For 11 crystals of three elements, we calculated the bulk modulus, mean nearest-neighbour distance, Young's modulus and density with PBE, using VASP, and gathered the results in the table. PBE usually gives volumes slightly larger than measured ones, and therefore densities that are slightly too low.

```
crystal	bulk modulus (GPa)	mean nearest-neighbour distance (Å)	Young's modulus (GPa)	density (g/cm³)
Y2Sc3N5 (Immm)	177.73	2.302	320.0	4.938
Sc3In2N5 (C2/m)	182.28	2.257	276.6	5.938
AlIn3N4 (Pmmm)	175.62	2.223	267.7	7.404
TiCoSb (half-Heusler)	141.68	2.550	191.4	7.431
Al2CuRh (P4/mmm)	151.58	2.596	171.2	6.792
ScAlN2 (Pmn2_1)	127.40	1.952	137.0	3.394
Al2GaP3 (P3m1)	80.64	2.382	121.0	2.874
ZnCdO2 (Cmmm)	100.61	2.052	65.0	5.698
In3SbP2 (I-4m2)	49.95	2.651	64.6	4.933
K2LiSb (Cmcm)	14.40	3.146	20.6	2.367
K3NaSe2 (P-4m2)	17.20	3.254	13.8	2.297
```

A higher bulk modulus mostly comes with a higher density. The trend does not hold for Y2Sc3N5 and TiCoSb. With 177.73 GPa against 141.68 GPa, Y2Sc3N5 is the one whose bulk modulus is higher, but its density is lower (4.938 g/cm³ against 7.431 g/cm³). The comparison of Sc3In2N5 with AlIn3N4 also goes against the trend. The bulk modulus of Sc3In2N5 is higher (182.28 GPa versus 175.62 GPa), while its density (5.938 g/cm³) is lower than that of AlIn3N4 (7.404 g/cm³).